Band gaps of selected crystals that contain sulfur

For 11 crystals that contain sulfur, the band gaps given below were computed with the unnamed plane-wave code at the PBE+D4 level. Unlike the other columns, the mean atomic mass is determined by the formula alone and not by the calculations.

\begin{tabular}{lrr}
\hline
crystal & band gap (eV) & mean atomic mass (u) \\
\hline
ZnS (rock salt) & 0.00 & 48.7 \\
CuInS2 (chalcopyrite) & 0.04 & 60.6 \\
ZrS2 (CdI2 type) & 0.83 & 51.8 \\
MoS2 (R3m) & 0.84 & 53.4 \\
MoS2 (P6\_3/mmc) & 0.88 & 53.4 \\
GeS2 (I-42d) & 2.23 & 45.6 \\
K2S (antifluorite) & 2.39 & 36.8 \\
Na2S (antifluorite) & 2.52 & 26.0 \\
MgS (rock salt) & 2.83 & 28.2 \\
BeS (zinc blende) & 3.08 & 20.5 \\
BeSO4 (I-4) & 7.03 & 17.5 \\
\hline
\end{tabular}

Of all entries, BeSO4 shows the largest band gap, 7.03 eV, whereas the band gap of ZnS, 0.00 eV, is the smallest. The data indicate an inverse tendency: where the mean atomic mass is higher, the band gap is mostly smaller. This tendency is not without exceptions. Although MoS2 (R3m) has the higher mean atomic mass (53.4 u against 48.7 u for ZnS), its band gap of 0.84 eV is larger than that of ZnS, 0.00 eV.